### Computed elastic constant C33 and effective electron mass for crystals of space group P3m1

Listed here are 7 crystals of space group P3m1 together with their elastic constant C33 and effective electron mass, which were computed with AM05 using SIESTA.

| crystal | C33 (GPa) | electron mass (mₑ) |
|---|---|---|
| Zn2HgS3 | 122.12 | 0.11 |
| TiHgN2 | 253.88 | 0.43 |
| Zn6Se5S | 126.67 | 0.12 |
| MgZnO2 | 142.66 | 0.26 |
| Zn2TeSe | 112.40 | 0.11 |
| MgCdO2 | 169.60 | 0.19 |
| ZnSiN2 | 378.44 | 0.25 |

In general, a higher elastic constant C33 goes along with a larger effective electron mass in this set. MgCdO2 and MgZnO2 go against this: MgCdO2 has the higher elastic constant C33 of the two (169.60 GPa against 142.66 GPa), yet its effective electron mass is smaller (0.19 mₑ against 0.26 mₑ).